Table of distance to the site's neighbours and change in volume per atom: point defects in crystals that contain tungsten

The table lists distance to the site's neighbours and change in volume per atom for 10 point defects in crystals that contain tungsten, calculated with MACE-MPA-0+D3(BJ) in MACE.

```
crystal     crystal structure                                            defect  mean distance to neighbours (Å)  change in volume (%)
W4Te3Se5                 P3m1                                             20% I                            2.729                   3.9
WMoTe2S2                 P3m1                                            25% In                            3.284                   3.4
W2Mo2TeSe7               P3m1                        Bi-doped, cell of 36 atoms                            2.812                   2.0
WMo3Se2S6                P3m1                        Bi-doped, cell of 36 atoms                            2.833                   1.8
W4Se5S3                  P3m1                        Bi-doped, cell of 36 atoms                            2.831                   0.9
WSe2                 P6_3/mmc  25% Ta, +0.8% biaxial strain in the (0001) plane                            2.576                   0.0
W2Se3S                  P-3m1                                             25% P                            2.421                  −0.5
WMoSe3S                  P3m1                        As-doped, cell of 24 atoms                            2.536                  −1.3
MgZnW2O8                   P2                         V-doped, cell of 24 atoms                            1.940                  −1.9
CaWO4                  I4_1/a                        Ti-doped, cell of 24 atoms                            1.882                  −3.9
```

A larger distance to the site's neighbours tends to go with a larger change in volume per atom. Against this tendency, the distance to the site's neighbours of Bi-doped WMo3Se2S6 exceeds that of W4Te3Se5 with 20% I (2.833 Å against 2.729 Å), while its change in volume per atom is smaller: 1.8 % against 3.9 %.